For 16 crystals that contain chlorine I calculated the band gaps with r2SCAN, running the calculations in VASP. The table lists the results. The geometries were relaxed with PBEsol in a separate step before I ran these calculations. The mean atomic mass is not a result of the calculations. It follows directly from each formula.

| crystal | band gap (eV) | mean atomic mass (u) |
|---|---|---|
| Cs2Mg2I3Br2Cl (Pm) | 4.38 | 89 |
| Sr2SbCl (P3m1) | 1.54 | 83 |
| Tl2BiAsCl8 (Immm) | 1.47 | 81 |
| La2CCl (R-3m) | 0.00 | 81 |
| CsRbBa2Cl6 (P4/mmm) | 5.27 | 71 |
| NiAgAsCl (R3m) | 0.00 | 69 |
| SmClO (P4/nmm) | 0.16 | 67 |
| Ba4Mg2P3Cl3 (C2/m) | 0.34 | 66 |
| LaClO (P4/nmm) | 4.53 | 63 |
| LaPrCl6 (P-6) | 1.20 | 62 |
| Ca2SbCl (P3m1) | 1.69 | 59 |
| K2ReCl6 (Fm-3m) | 1.63 | 53 |
| K2TaCl6 (Fm-3m) | 0.00 | 52 |
| Mg2SbCl (P3m1) | 1.37 | 51 |
| BaCSNCl (P2_1/m) | 4.39 | 46 |
| Mn2PCl (P3m1) | 0.00 | 44 |

I find no steady trend in the band gap along Mg2SbCl 1.37 eV, Ca2SbCl 1.69 eV, Sr2SbCl 1.54 eV, where a single element moves down a group. The band gap and the mean atomic mass do not follow each other in any clear way here.

Some of the crystals in this data set exist only on paper, and calculations like these do not show which of them can be made.